For 17 crystals of space group Fm-3m, the elastic constant C44 and shear modulus were calculated with MACE-MPA-0, using MACE, and are collected in the table below. The mean atomic mass in the table is fixed by the formula of each crystal, so no calculation is needed for it.

| crystal | C44 (GPa) | shear modulus (GPa) | mean atomic mass (u) |
|---|---|---|---|
| NaLi3 | 9.36 | 4.5 | 11 |
| Rb2PtH6 | 8.14 | 7.3 | 41 |
| NaCd3 | 23.76 | 9.2 | 90 |
| Li6NiCl8 | 20.39 | 17.9 | 26 |
| ZrCoF6 | 13.57 | 26.2 | 33 |
| CaLaBi2O6 | 13.36 | 34.1 | 69 |
| Ca6AuSiN2 | 38.66 | 34.6 | 49 |
| ZrNiF6 | 21.79 | 38.6 | 33 |
| Sr2LiReO6 | 62.24 | 47.9 | 46 |
| BaSrRu2O6 | 70.56 | 61.0 | 52 |
| TaFe3 | 100.20 | 76.0 | 87 |
| BaGe2PbO6 | 134.14 | 90.5 | 59 |
| Ba2TiSnO6 | 99.39 | 92.7 | 54 |
| BaCaTi2O6 | 112.94 | 106.2 | 37 |
| K2NbSbO6 | 94.67 | 108.7 | 39 |
| LaYAl2O6 | 141.82 | 127.5 | 38 |
| LuYAl2O6 | 144.22 | 137.4 | 41 |

The highest shear modulus belongs to LuYAl2O6, at 137.4 GPa. The lowest shear modulus belongs to NaLi3, at 4.5 GPa. On the whole, the elastic constant C44 and the shear modulus rise together: where the elastic constant C44 is higher, the shear modulus is mostly higher too. An exception can be seen in NaCd3 and CaLaBi2O6. With an elastic constant C44 of 23.76 GPa against 13.36 GPa, NaCd3 has the higher elastic constant C44, and still its shear modulus is lower: 9.2 GPa against 34.1 GPa for CaLaBi2O6. Averaged over the 9 crystals that contain oxygen, the shear modulus comes to 89.6 GPa, compared with 26.8 GPa for the rest.